# Calculated lattice parameter c, formation energy and net spin moment per atom outside the frozen 4f shells of crystals of space group P-4m2 that contain silicon

I ran PBE calculations in VASP 6.6.1 for 8 crystals of space group P-4m2 that contain silicon, and the table below gives the lattice parameter c, formation energy and net spin moment per atom outside the frozen 4f shells that came out of them. The column with the mean atomic mass needs no calculation, as it is fixed by the formula.

```
crystal,mean atomic mass (u),c (Å),formation energy (eV/atom),"net moment per atom, without frozen 4f (μB)"
Nd2MnIr3Si4,103.24,10.21,-0.933,0.00
Nd2FeCo3Si4,63.35,9.91,-0.733,0.00
Tm2Co3PtSi4,82.21,9.86,-0.867,0.00
Er2Fe3CoSi4,67.33,9.55,-0.728,0.06
Pr4Fe3RuSi4,78.72,14.19,-0.596,0.03
Nd2Fe3CoSi4,62.73,9.81,-0.668,0.00
Nd2Mn3FeSi4,62.15,10.42,-0.575,0.62
Nd2MnFe3Si4,62.33,10.04,-0.605,0.24
```

Averaged over the 3 crystals that contain manganese, the net spin moment per atom outside the frozen 4f shells is 0.29 μB, compared with 0.02 μB for the rest. The net spin moment per atom outside the frozen 4f shells and the formation energy broadly go together here, so that a larger net spin moment per atom outside the frozen 4f shells usually comes with a higher formation energy. Er2Fe3CoSi4 and Pr4Fe3RuSi4 go against the trend. With a net spin moment per atom outside the frozen 4f shells of 0.06 μB, Er2Fe3CoSi4 lies above Pr4Fe3RuSi4 at 0.03 μB, while its formation energy is lower, at −0.728 eV/atom against −0.596 eV/atom.